Distance to the site's neighbours and change in volume per atom calculated for point defects in crystals that contain sulfur

Using Quantum ESPRESSO, we computed the distance to the site's neighbours and change in volume per atom of 9 point defects in crystals that contain sulfur at the PBEsol level. The results are listed in the table.

| crystal | crystal structure | defect | mean distance to neighbours (Å) | change in volume (%) |
|---|---|---|---|---|
| Cs2Hg3S4 | Ibam | 12.5% Ba | 3.2604 | −0.983 |
| Zn2Cd4Se3S3 | P3m1 | I-doped, cell of 36 atoms | 2.9737 | 3.267 |
| Mg4TeS3 | P3m1 | 16.7% Cl | 2.7685 | 3.671 |
| Hf4S7O | P1 | 7.14% Cl | 2.6371 | −0.064 |
| Bi2SO2 | I4/mmm | P-doped, cell of 25 atoms | 2.5867 | 4.806 |
| Zn2Cd2SeS3 | Cm | Ga-doped, cell of 32 atoms | 2.4198 | −0.274 |
| Cu2ZnSnS4 | I-42m | 12.5% Mn | 2.3412 | 1.663 |
| ZnHgTeS | P3m1 | Al-doped, cell of 32 atoms | 2.3189 | −0.753 |
| AlPbS2F | P4/mmm | 16.7% O | 1.7732 | 0.350 |

No systematic correlation between the change in volume per atom and the distance to the site's neighbours is apparent in these data. The change in volume per atom ranges from −0.983 % for Cs2Hg3S4 with 12.5% Ba to 4.806 % for P-doped Bi2SO2.